Below are 13 crystals of space group Amm2 that contain nitrogen. Their formation energy and volume per atom were calculated with PET-OMat-S. The program was UPET 0.3.1.

| crystal | formation energy (eV/atom) | volume per atom (Å³) |
|---|---|---|
| Ru3CN2 | 0.657 | 10.82 |
| B4AsP2N | −0.118 | 10.85 |
| Sc6Al3InN10 | −1.407 | 10.91 |
| TaNb4N5 | −1.159 | 11.08 |
| HfTa2Nb2N5 | −1.147 | 11.11 |
| GaB3As2N2 | 0.236 | 11.80 |
| ZrTi3N2 | −1.311 | 13.40 |
| Hf3Ti5N4 | −1.321 | 13.61 |
| Ti3SiN2 | −1.046 | 13.69 |
| Al8SiCS2N4 | −0.723 | 14.06 |
| Hf3TiN2 | −1.294 | 14.74 |
| Li4SiPCN3 | −0.404 | 16.70 |
| Li4Si2PN3 | −0.301 | 17.03 |

No crystal in the table has a volume per atom above that of Li4Si2PN3, which is 17.03 Å³. No crystal has one below that of Ru3CN2, which is 10.82 Å³. In this table the volume per atom and the formation energy show no clear relation.

The mean volume per atom is 15.37 Å³ for the 4 crystals that contain silicon. It is 12.04 Å³ for the others. Compare Ru3CN2 with Sc6Al3InN10. The volume per atom is almost equal, 10.82 Å³ against 10.91 Å³. The formation energy is not, 0.657 eV/atom against −1.407 eV/atom.